**A computational survey of density of states near the Fermi level, degree of spin polarisation near the Fermi level and net spin moment per atom in crystals that contain selenium**

Calculated values of the density of states near the Fermi level, degree of spin polarisation near the Fermi level and net spin moment per atom are presented for 12 crystals that contain selenium. The calculations were carried out with VASP 6.6.1 at the r2SCAN level. All structures had been optimised with PBEsol before the present calculations. The column for mean atomic mass is taken from the formula and is not a result of the calculations. It should be borne in mind that such calculations cannot show whether every crystal considered here can be made, and some are purely hypothetical.

```
crystal     structure  DOS within 0.2 eV of the Fermi level (states/eV per atom)  degree of spin polarisation (%)  mean atomic mass (u)  net moment per atom (μB)
FePdTe2Se2       P2/m                                                       0.39                               22                    96                      0.20
Fe4Te3Se        P-6m2                                                       0.77                               42                    86                      1.12
Mn4Te3Se        P-6m2                                                       0.47                               27                    85                      2.12
NbVSe4           Cmmm                                                       0.52                               55                    77                      0.28
MnGaSe2Br        P2/m                                                       0.04                               19                    73                      1.00
Cr2GaCuSe6         R3                                                       0.35                               51                    71                      0.44
Co3Se4           C2/m                                                       0.49                                9                    70                      0.23
NbCr2AlSe6         R3                                                       0.25                               97                    70                      0.40
CrSe        NiAs type                                                       0.46                               38                    65                      1.91
Ti2Se2O         P-6m2                                                       0.58                               79                    54                      0.39
Li2VSe2         P-4m2                                                       0.29                              100                    45                      0.60
V2SeO2         I4/mmm                                                       0.11                              100                    43                      0.80
```

The density of states near the Fermi level and the net spin moment per atom do not appear to be related in any systematic way here.